## Crystals of space group Pmm2 that contain silver and their lattice parameters b

Calculations with SIESTA at the LDA level furnish the lattice parameters b of the 16 crystals of space group Pmm2 that contain silver collected in the following table. It should be borne in mind that the mean atomic mass follows from the formula rather than from the calculations.

```json
[
  {"crystal": "Al3Ag5Sb4", "b (Å)": 3.971, "mean atomic mass (u)": 92.28},
  {"crystal": "In3Ag5Sb4", "b (Å)": 4.129, "mean atomic mass (u)": 114.24},
  {"crystal": "Ni3CuAg2Sn2", "b (Å)": 4.183, "mean atomic mass (u)": 86.60},
  {"crystal": "Ag5Au3Sb4", "b (Å)": 4.302, "mean atomic mass (u)": 134.78},
  {"crystal": "Ag5Bi3Sb4", "b (Å)": 4.333, "mean atomic mass (u)": 137.78},
  {"crystal": "AgPt2IrMo4", "b (Å)": 4.440, "mean atomic mass (u)": 134.26},
  {"crystal": "AgPtMo2", "b (Å)": 4.484, "mean atomic mass (u)": 123.71},
  {"crystal": "Ag3Sb", "b (Å)": 4.646, "mean atomic mass (u)": 111.34},
  {"crystal": "InAg5", "b (Å)": 4.648, "mean atomic mass (u)": 109.03},
  {"crystal": "InAg3", "b (Å)": 4.669, "mean atomic mass (u)": 109.61},
  {"crystal": "Sc2ZrNbAg4", "b (Å)": 4.728, "mean atomic mass (u)": 88.19},
  {"crystal": "Sc2TaNbAg4", "b (Å)": 4.728, "mean atomic mass (u)": 99.41},
  {"crystal": "Sc2HfNbAg4", "b (Å)": 4.730, "mean atomic mass (u)": 99.10},
  {"crystal": "In2Ni3Ag3Sb2", "b (Å)": 5.405, "mean atomic mass (u)": 97.28},
  {"crystal": "CuAg2Sn", "b (Å)": 5.865, "mean atomic mass (u)": 99.50},
  {"crystal": "InAg5SnSb", "b (Å)": 6.086, "mean atomic mass (u)": 111.83}
]
```

The mean atomic mass does not appear to follow the lattice parameter b in any consistent way here. For the other crystals the mean lattice parameter b is 4.555 Å, while for the 3 that contain tin it is 5.378 Å.